Using VASP and HSE03, I worked out the ionisation energy, electron affinity and band gap of 8 films with (10-10) faces. The results are gathered in the table. I used crystal structures that had already been relaxed with PBEsol.

```
crystal,crystal structure,film,ionisation energy (eV),electron affinity (eV),band gap (eV)
Pb3SeS2(10-10),P-3m1,3.7 Å,4.6,3.42,1.16
AlF3(10-10),R-3c,7.1 Å,11.3,3.30,8.00
CdTe(10-10),wurtzite,15.9 Å,5.6,3.81,1.78
AlGaInAs3(10-10),–,"7 Å, As at the surface",5.2,3.74,1.44
SiC(10-10),P6_3mc,"10.7 Å, H-capped",5.5,2.16,3.33
HgTe(10-10),wurtzite,16.0 Å,5.1,4.50,0.62
AlAs(10-10),wurtzite,10.4 Å,5.7,3.66,2.03
MgO(10-10),wurtzite,8.6 Å,6.4,2.32,4.07
```

The band gap and the ionisation energy largely move in step: the larger the one, the higher the other, as a rule. The rule does not hold for Pb3SeS2(10-10) compared with HgTe(10-10). Its band gap is larger (1.16 eV versus 0.62 eV), but its ionisation energy is lower (4.6 eV versus 5.1 eV). AlF3(10-10) has the largest band gap here (8.00 eV), while HgTe(10-10) sits at the other end with 0.62 eV.